Calculated volume per atom and density for crystals that contain bismuth

The rows hold 12 crystals that contain bismuth. Their volume per atom and density are calculated values, obtained with PBE+D3(BJ) in VASP 6.6.1. Unlike the other values, mean atomic mass is taken directly from the formula.

| crystal | structure | mean atomic mass (u) | volume per atom (Å³) | density (g/cm³) |
|---|---|---|---|---|
| BiSbS3 | C2/m | 85 | 24.04 | 5.90 |
| Bi2SbAsS4I4 | Pm | 104 | 28.87 | 5.99 |
| Bi4S4BrCl3 | Pm | 96 | 25.68 | 6.20 |
| InBiSbAsTe5Se | Pm | 124 | 29.62 | 6.94 |
| InBiSe3 | R3m | 112 | 26.62 | 6.99 |
| Bi2S3 | Pnma | 103 | 24.28 | 7.03 |
| Cu2BiSbTe4 | P2_1/m | 121 | 28.55 | 7.04 |
| InBi2SbTe4Se2 | Cm | 132 | 30.58 | 7.18 |
| InCuBi2Se5 | P3m1 | 110 | 24.64 | 7.42 |
| GaBi5Te5Se4 | P3m1 | 138 | 29.83 | 7.68 |
| Bi4Te3Se3 | Cm | 146 | 30.06 | 8.04 |
| InBiSe | P3m1 | 134 | 27.57 | 8.09 |

At the top for volume per atom stands InBi2SbTe4Se2, with 30.58 Å³. At the bottom stands BiSbS3, with 24.04 Å³. Sort the rows by mean atomic mass, and the volume per atom mostly rises along with it. Compare InBiSe3 with Bi2SbAsS4I4. The mean atomic mass is 112 u for InBiSe3 and 104 u for Bi2SbAsS4I4. The volume per atom is 26.62 Å³ and 28.87 Å³. So InBiSe3 has the higher mean atomic mass and yet the smaller volume per atom.